Listed are 6 crystals of space group P2_1/m that contain silicon with their density of states near the Fermi level and lattice parameter b, all computed at the PBE level in VASP.

| crystal | DOS within 0.2 eV of the Fermi level (states/eV per atom) | b (Å) |
|---|---|---|
| PdIrSi2 | 0.24 | 3.534 |
| CoPtSi2 | 0.20 | 3.448 |
| ZrTiSi2 | 0.31 | 3.723 |
| ZrHfSi2 | 0.25 | 3.797 |
| TiPtSi2 | 0.37 | 3.725 |
| HfTiSi2 | 0.28 | 3.713 |

Density of states near the Fermi level and lattice parameter b tend to rise together: a higher density of states near the Fermi level mostly means a larger lattice parameter b. Against this, ZrTiSi2 has a higher density of states near the Fermi level than ZrHfSi2 (0.31 states/eV per atom against 0.25 states/eV per atom) but a smaller lattice parameter b (3.723 Å against 3.797 Å).